**Calculated bulk modulus and elastic constant C33 of crystals that contain hydrogen**

For 9 crystals that contain hydrogen, the bulk modulus and elastic constant C33 were calculated with PET-OMAD-S, using UPET, and are collected in the following table. Some of the crystals here exist only on paper, and calculations of this kind cannot show whether all of them can be made.

```
crystal	structure	bulk modulus (GPa)	C33 (GPa)
RbGaSbH	P3m1	26.6	30
SrAlSnH	P3m1	42.0	45
KHF2	I4/mcm	27.9	47
SrHCl	P4/nmm	41.9	56
CaAlSiH	P3m1	55.2	57
SrGa2H2	P-3m1	45.8	60
Li2PdH4	I4/mmm	34.6	70
MgZrH6	R-3m	95.1	143
LuH2Cl	P6/mmm	66.2	268
```

The elastic constant C33 is highest for LuH2Cl (268 GPa) and lowest for RbGaSbH (30 GPa). Where the elastic constant C33 is higher, the bulk modulus is mostly higher too. Against this tendency, Li2PdH4 has a higher elastic constant C33 than SrAlSnH (70 GPa against 45 GPa) and still a lower bulk modulus (34.6 GPa against 42.0 GPa).